Films that contain tellurium and their work function and density of states near the Fermi level

The table below lists the work function and density of states near the Fermi level of 11 films that contain tellurium, calculated with PBE in GPAW 26.7.0. Before these calculations, all structures had been relaxed with PBEsol.

```
crystal	crystal structure	film	work function (eV)	DOS within 0.2 eV of the Fermi level (states/eV per atom)
ZnNiAs2Te2(100)	Pmn2_1	8.7 Å	4.5	0.2
PtTeSe(11-20)	P3m1	5.9 Å	5.1	0.3
PdTe2(10-10)	CdI2 type	14.0 Å	4.7	0.4
PtReTe2S2(110)	Imm2	15.3 Å	5.0	0.4
NiPt2Te2Se(100)	–	8 Å, Se at the surface	4.9	0.4
Mn3Te2Se4(001)	–	9 Å, Te at the surface	4.4	0.6
RhTe2(11-20)	CdI2 type	9.8 Å	4.8	0.6
NiTe(11-20)	NiAs type	7.9 Å	4.6	0.6
ZrTe(010)	Pnma	9.3 Å	3.6	0.6
Cs2SnPbTe4(100)	–	7 Å, Cs at the surface	1.5	0.7
Tl2SnPbTe4(100)	–	7 Å, Tl at the surface	4.3	0.7
```

Where the density of states near the Fermi level is higher, the work function is in most cases smaller. Compared with ZnNiAs2Te2(100), PtReTe2S2(110) has the higher density of states near the Fermi level (0.4 states/eV per atom against 0.2 states/eV per atom), but its work function, 5.0 eV, is larger than the 4.5 eV of ZnNiAs2Te2(100). Taking only the 3 crystals that contain platinum, the mean work function comes to 5.0 eV. The remaining crystals give 4.0 eV. Of all entries, PtTeSe(11-20) has the largest work function (5.1 eV) and Cs2SnPbTe4(100) the smallest (1.5 eV).